Below, the change in volume per atom and distance to the site's neighbours of 6 ruthenium-doped crystals that contain phosphorus are shown. These values were obtained from r2SCAN calculations in the unnamed code.

```
crystal     crystal structure                      defect  change in volume (%)  mean distance to neighbours (Å)
In5P3N2                   R3m  Ru-doped, cell of 30 atoms                −1.857                            1.842
GaP                  wurtzite  Ru-doped, cell of 36 atoms                −0.465                            2.272
InP                  wurtzite  Ru-doped, cell of 48 atoms                −1.257                            2.285
FePS                   P2_1/c  Ru-doped, cell of 36 atoms                 1.368                            2.313
MoP2                   Cmc2_1  Ru-doped, cell of 36 atoms                −0.386                            2.493
Al6Sb3AsP2               Pmm2  Ru-doped, cell of 48 atoms                −0.426                            2.554
```

In most cases, a larger change in volume per atom goes with a larger distance to the site's neighbours. Exceptions may occur. Against this tendency, the distance to the site's neighbours of Ru-doped FePS (2.313 Å) is smaller than that of Ru-doped Al6Sb3AsP2 (2.554 Å), although Ru-doped FePS has a larger change in volume per atom (1.368 % against −0.426 %). At the top of the range in distance to the site's neighbours stands Ru-doped Al6Sb3AsP2, with 2.554 Å. At the bottom stands Ru-doped In5P3N2, with 1.842 Å.